# Degree of spin polarisation near the Fermi level and density of states near the Fermi level computed for crystals of three elements

What follows is a table of degree of spin polarisation near the Fermi level and density of states near the Fermi level for 10 crystals of three elements, computed with revPBE in GPAW. The structures were not relaxed with the same method. That step had been done with PBE beforehand.

| crystal | structure | degree of spin polarisation (%) | DOS within 0.2 eV of the Fermi level (states/eV per atom) |
|---|---|---|---|
| MnFeCo2 | Cmm2 | 11.6 | 1.268 |
| Fe3Co3Pt2 | P-4m2 | 61.5 | 0.959 |
| Mn3FeSi4 | R3 | 53.1 | 0.701 |
| Fe3CoB4 | Pm | 70.8 | 0.683 |
| TiCoCu2 | Pmmm | 18.2 | 0.609 |
| MnCrP2 | P-3m1 | 7.1 | 0.609 |
| Hf2TiSe6 | Immm | 64.9 | 0.539 |
| Cr2BiP | P-6m2 | 1.1 | 0.509 |
| Zn2CrTe3 | Imm2 | 100.0 | 0.421 |
| CrTlS2 | R3m | 53.0 | 0.367 |

If you sort the crystals by degree of spin polarisation near the Fermi level, the density of states near the Fermi level jumps around without any clear trend. Of the crystals in the table, Zn2CrTe3 has the highest degree of spin polarisation near the Fermi level (100.0 %) and Cr2BiP the lowest degree of spin polarisation near the Fermi level (1.1 %). Among the 3 crystals that contain manganese, the degree of spin polarisation near the Fermi level averages 23.9 %, while the other crystals average 52.8 %.